**Crystals of space group P2_1/m that contain nitrogen: lattice parameter c and mean nearest-neighbour distance**

In this section we compare 10 crystals of space group P2_1/m that contain nitrogen. With MACE-MPA-0+D3(BJ) in MACE 0.3.16, we calculate their lattice parameter c and mean nearest-neighbour distance, which the table lists.

| crystal | c (Å) | mean nearest-neighbour distance (Å) |
|---|---|---|
| BaCSIN | 9.378 | 2.09 |
| HfTiN2Cl2 | 8.990 | 2.18 |
| BaCSNCl | 8.698 | 2.02 |
| H6C6Br3N | 8.605 | 1.30 |
| GeSn2N4 | 8.546 | 1.92 |
| Ge2SnN4 | 8.418 | 1.87 |
| SiGeSnN4 | 8.245 | 1.81 |
| Ge2SiN4 | 7.908 | 1.78 |
| ZrSi2N4 | 7.850 | 1.78 |
| Si2GeN4 | 7.766 | 1.75 |

Crystals with a larger mean nearest-neighbour distance tend to have a larger lattice parameter c as well. SiGeSnN4 does not follow this trend. Its mean nearest-neighbour distance is larger than that of H6C6Br3N (1.81 Å against 1.30 Å), but its lattice parameter c is smaller (8.245 Å against 8.605 Å).